Table: defect formation energy and outward shift of the neighbours of point defects in crystals that contain arsenic

The table below lists the defect formation energy and outward shift of the neighbours of 10 point defects in crystals that contain arsenic, all calculated with MACE-MPA-0 in MACE 0.3.16.

| crystal | crystal structure | defect | defect formation energy (eV) | mean outward shift of neighbours (Å) |
|---|---|---|---|---|
| In5As4P | R3m | In vacancy (site 2 of 5), cell of 29 atoms | 2.355 | -0.32 |
| Al4As3P | P-43m | P vacancy, cell of 31 atoms | 3.623 | -0.29 |
| ScAsO4 | I4_1/amd | O vacancy, cell of 35 atoms | 2.204 | -0.25 |
| Cu4SbAs | P4mm | Cu-on-As antisite, cell of 24 atoms | 0.645 | -0.03 |
| In2CdSiAs4 | I-42m | Cd-on-In antisite, cell of 32 atoms | 0.225 | 0.00 |
| AlGa5As6 | P3m1 | Al-on-As antisite (site 5 of 6), cell of 36 atoms | 1.902 | 0.03 |
| Sc2ZrAs2Se2 | Pmmm | Se-on-As antisite (4-fold site), cell of 28 atoms | -1.421 | 0.05 |
| GaAlAs2 | P-4m2 | As-on-Ga antisite, cell of 32 atoms | 1.528 | 0.06 |
| GaBAs2 | R3m | As-on-Ga antisite, cell of 28 atoms | 0.960 | 0.08 |
| CdHgAsI | R3m | I-on-Hg antisite, cell of 28 atoms | -0.366 | 0.62 |

A higher defect formation energy tended to go with a smaller outward shift of the neighbours in this table. The As-on-Ga antisite in GaAlAs2 and the Cd-on-In antisite in In2CdSiAs4 were one exception. Although the As-on-Ga antisite in GaAlAs2 had the higher defect formation energy (1.528 eV, against 0.225 eV for the Cd-on-In antisite in In2CdSiAs4), its outward shift of the neighbours of 0.06 Å was larger than the 0.00 Å of the Cd-on-In antisite in In2CdSiAs4. For the 3 crystals that contain aluminium, the mean defect formation energy came to 2.351 eV. For the remaining crystals it came to 0.657 eV. The defect formation energy was highest for the P vacancy in Al4As3P (3.623 eV) and lowest for the Se-on-As antisite in Sc2ZrAs2Se2 (-1.421 eV). Energies of the neutral defects were referenced to the pure elements, with which atoms were exchanged.